For 11 crystals of space group Cm that contain nitrogen, we calculated the mean nearest-neighbour distance and band gap with LDA, running VASP. Here is what came out.

| crystal | mean nearest-neighbour distance (Å) | band gap (eV) |
|---|---|---|
| AlBN2 | 1.577 | 2.86 |
| ScInN2 | 2.096 | 1.46 |
| Y3Al2In3N8 | 2.218 | 1.40 |
| InAlN2 | 1.946 | 1.34 |
| Y2ScAlGaIn3N8 | 2.230 | 1.22 |
| HfGeSn2N4 | 1.962 | 1.12 |
| AlGaIn2N4 | 1.958 | 0.98 |
| GaB2AsN2 | 1.708 | 0.15 |
| Ga2B3P3N2 | 1.770 | 0.00 |
| Zr6HfCN6 | 2.251 | 0.00 |
| TaNb3C2N2 | 2.078 | 0.00 |

The mean nearest-neighbour distance is largest for Zr6HfCN6 and smallest for AlBN2, with values of 2.251 Å and 1.577 Å. Put side by side, the mean nearest-neighbour distance and band gap values show no clear pattern. The mean nearest-neighbour distance barely separates ScInN2 from TaNb3C2N2, at 2.096 Å and 2.078 Å, while the band gap does, at 1.46 eV and 0.00 eV.